Computed bulk modulus and lattice parameter a for selected crystals of space group I-42d that contain arsenic

In the table, 7 crystals of space group I-42d that contain arsenic appear with their bulk modulus and lattice parameter a. Each value was calculated with WC in SIESTA 5.4.2.

| crystal | bulk modulus (GPa) | a (Å) |
|---|---|---|
| ZnSiAs2 | 83.28 | 5.61 |
| ZnGeAs2 | 74.28 | 5.69 |
| ZnSnAs2 | 65.83 | 5.86 |
| AlInAs2 | 64.86 | 5.90 |
| MgSiAs2 | 61.48 | 5.97 |
| MgGeAs2 | 54.64 | 6.01 |
| MgSnAs2 | 50.64 | 6.12 |

The order by lattice parameter a was the exact reverse of the order by bulk modulus, with no exception. For the 3 entries that contain zinc, the mean lattice parameter a came to 5.72 Å, whereas the other entries gave 6.00 Å. In this set, the lattice parameter a ranged from 5.61 Å for ZnSiAs2 to 6.12 Å for MgSnAs2.